We consider 7 crystals of space group I4_1/amd that contain oxygen. Their effective hole mass and effective electron mass, given in the table, are results of PBEsol calculations carried out in VASP 6.6.1.

| crystal | hole mass (mₑ) | electron mass (mₑ) |
|---|---|---|
| LuAsO4 | 2.6 | 0.413 |
| ScNO4 | 2.4 | 0.952 |
| SiGeO4 | 1.5 | 0.273 |
| NaScO2 | 1.4 | 0.737 |
| LiAlO2 | 1.3 | 0.450 |
| PaYO4 | 1.1 | 1.998 |
| LiInO2 | 1.0 | 0.288 |

In this table, the effective hole mass and the effective electron mass show no clear relation to each other. Of the crystals in the table, PaYO4 has the largest effective electron mass, at 1.998 mₑ, and SiGeO4 the smallest, at 0.273 mₑ.